We calculated the elastic constant C33, Debye temperature and formation energy of 18 crystals of three elements. The method was PBEsol. The calculations ran in the unnamed plane-wave code. The mean atomic mass is not a result of the calculations. It follows from the formula.

| crystal | C33 (GPa) | elastic Debye temperature (K) | mean atomic mass (u) | formation energy (eV/atom) |
|---|---|---|---|---|
| MgCdTe2 (I-42d) | 49 | 168 | 97.98 | -0.601 |
| Lu3Sb2S (P-3m1) | 122 | 258 | 133.41 | -1.298 |
| Ca4Bi2O (I4/mmm) | 86 | 268 | 84.90 | -1.574 |
| Al7Sb6As (R3m) | 107 | 291 | 71.03 | -0.150 |
| CuAgRu (P3m1) | 292 | 333 | 90.83 | 0.342 |
| Sc2AsSe (R-3m) | 141 | 407 | 60.95 | -1.604 |
| Ti2GaCu (P4/mmm) | 188 | 413 | 57.25 | -0.319 |
| TiAl2Ag (I-4m2) | 167 | 414 | 52.43 | -0.190 |
| TiNbGe (P-62m) | 244 | 445 | 71.13 | -0.625 |
| Al2AsP (R-3m) | 150 | 456 | 39.96 | -0.303 |
| LiGaO2 (P4_12_12) | 154 | 467 | 27.17 | -2.056 |
| TiAlRu (I4mm) | 209 | 470 | 58.64 | -0.589 |
| Li4PH (I4_1/a) | 78 | 477 | 9.96 | -0.534 |
| GeSnO4 (P-42_1m) | 466 | 601 | 42.56 | -1.707 |
| LiCuO2 (R-3m) | 187 | 610 | 25.62 | -1.080 |
| LuB2C2 (P4/mbm) | 246 | 641 | 44.12 | -0.441 |
| ZrTaC2 (P-3m1) | 526 | 643 | 74.05 | -0.814 |
| TaMoN2 (P6_3/mmc) | 832 | 699 | 76.23 | -0.945 |

- Crystals with a higher Debye temperature mostly have a higher elastic constant C33 as well.
- An exception is Li4PH. Its Debye temperature of 477 K is higher than the 333 K of CuAgRu. Its elastic constant C33 of 78 GPa is lower than the 292 GPa of CuAgRu.
- The Debye temperature ranges from 168 K for MgCdTe2 to 699 K for TaMoN2.